The volume per atom and formation energy below are computed values. We got them with MACE-MPA-0 in MACE, for 12 crystals of space group R-3m. The mean atomic mass is here for reference. It's fixed by the formula, not computed.

| crystal | volume per atom (Å³) | formation energy (eV/atom) | mean atomic mass (u) |
|---|---|---|---|
| CrAl2B6 | 8.087 | -0.137 | 19.0 |
| Al4WC5 | 10.025 | 0.293 | 35.2 |
| Ti3WC4 | 10.190 | -0.682 | 46.9 |
| Zr2HfGe2O10 | 10.482 | -2.581 | 44.4 |
| Sc4InN5 | 11.807 | -1.499 | 36.5 |
| CoIr | 12.989 | 0.050 | 125.6 |
| Zn2Sn3O5 | 13.964 | -1.045 | 56.7 |
| Al3Cu2 | 14.273 | -0.093 | 41.6 |
| AgIr | 15.773 | 0.356 | 150.0 |
| Ga2AsP | 17.812 | -0.073 | 61.3 |
| Hf4WSi5 | 18.259 | -0.363 | 103.8 |
| Cs2LiLuCl6 | 30.261 | -2.255 | 66.0 |

- Now compare the volume per atom with the mean atomic mass. A larger volume per atom mostly comes with a higher mean atomic mass.
- The trend isn't perfect. Compare Ga2AsP with CoIr. Volume per atom: 17.812 Å³ and 12.989 Å³. Mean atomic mass: 61.3 u and 125.6 u. So Ga2AsP has the larger volume per atom, but its mean atomic mass is lower.
- For the volume per atom, the two ends are Cs2LiLuCl6 at 30.261 Å³ and CrAl2B6 at 8.087 Å³.